The table lists the net spin moment per atom and formation energy of 10 crystals of three elements, as calculated with optB86b-vdW in VASP. Unlike the other values, the mean atomic mass is obtained from the formula alone.

```
crystal	structure	net moment per atom (μB)	formation energy (eV/atom)	mean atomic mass (u)
AlFe2W	I4/mmm	0.000	-0.26	80.63
KCoF3	P4/mmm	0.000	-2.31	31.01
AlFe2Mo	I4/mmm	0.000	-0.24	58.66
TaCrC2	P4/mmm	0.507	-0.23	64.24
Mn3CdTe4	P-3m1	0.608	-0.08	98.45
Mn3SnC	Pm-3m	0.610	-0.09	59.11
MnNi2Si	Heusler	0.919	-0.34	50.10
MnNiGe	P6_3/mmc	0.921	-0.22	62.09
Cr2GaCo	Heusler	1.353	0.19	58.16
FeCo2Pt	P2/m	1.598	-0.03	92.20
```

The net spin moment per atom mostly increases along with the formation energy. TaCrC2 does not follow this tendency. Compared with MnNi2Si, it has the higher formation energy (-0.23 eV/atom against -0.34 eV/atom), but the smaller net spin moment per atom (0.507 μB against 0.919 μB). Mn3CdTe4 is also an exception. Although a higher formation energy is recorded for Mn3CdTe4 than for MnNiGe (-0.08 eV/atom vs. -0.22 eV/atom), a smaller net spin moment per atom is obtained for it (0.608 μB vs. 0.921 μB).